**Distance to the site's neighbours and change in volume per atom of point defects in crystals that contain scandium**

This table holds calculated distance to the site's neighbours and change in volume per atom for 18 point defects in crystals that contain scandium. The method was SevenNet-l3i5, run in SevenNet.

| crystal | crystal structure | defect | mean distance to neighbours (Å) | change in volume (%) |
|---|---|---|---|---|
| Sc9ZrIn2 | P4/mmm | Hf-doped, cell of 24 atoms | 3.22 | −0.1 |
| Sc3Ga2N5 | C2/m | O-doped, cell of 30 atoms | 2.30 | 0.8 |
| ScVO4 | I4_1/a | 10% Pb | 2.06 | 1.7 |
| ScAgGe | P-62m | Ga-doped, cell of 54 atoms | 2.76 | −0.1 |
| Y2Sc3N5 | C2/m | 16.7% Zr | 2.29 | −1.2 |
| ScS | Immm | 6.25% Zr, −0.75% biaxial strain in the (110) plane | 2.65 | 0.1 |
| ScNbCS | R3m | 14.3% B | 2.34 | 1.2 |
| ScAuSn | half-Heusler | Bi-doped, cell of 24 atoms | 2.88 | 0.8 |
| Sc3InN4 | I4/mmm | Ti-doped, cell of 32 atoms | 2.17 | −1.2 |
| Sc2AlN3 | P2/m | 8.33% C | 2.20 | 0.9 |
| ScAlGa2N4 | P3m1 | Zn-doped, cell of 32 atoms | 2.07 | 1.2 |
| YSc2N3 | Fmmm | 10% Zr, −2.25% biaxial strain in the (110) plane | 2.27 | 0.3 |
| RbScO2 | P6_3/mmc | Pb-doped, −4.5% biaxial strain in the (0001) plane, cell of 32 atoms | 2.31 | 0.9 |
| Sc3Al2N5 | C2/m | Si-doped, cell of 30 atoms | 2.44 | 6.7 |
| ScAlCu2O4 | P2/m | 25% Cd | 2.08 | 3.2 |
| ScInN2 | P2/m | 16.7% Se | 2.76 | 18.3 |
| ScN | rock salt | C-doped, cell of 32 atoms | 2.28 | 0.8 |
| YScN2 | C2/m | 6.25% C | 2.40 | 0.4 |

Split the table in two. The 3 crystals that contain indium have a mean change in volume per atom of 5.7 %. The others have a mean of 1.2 %. The change in volume per atom says little about the distance to the site's neighbours here. The two do not follow each other in any clear way.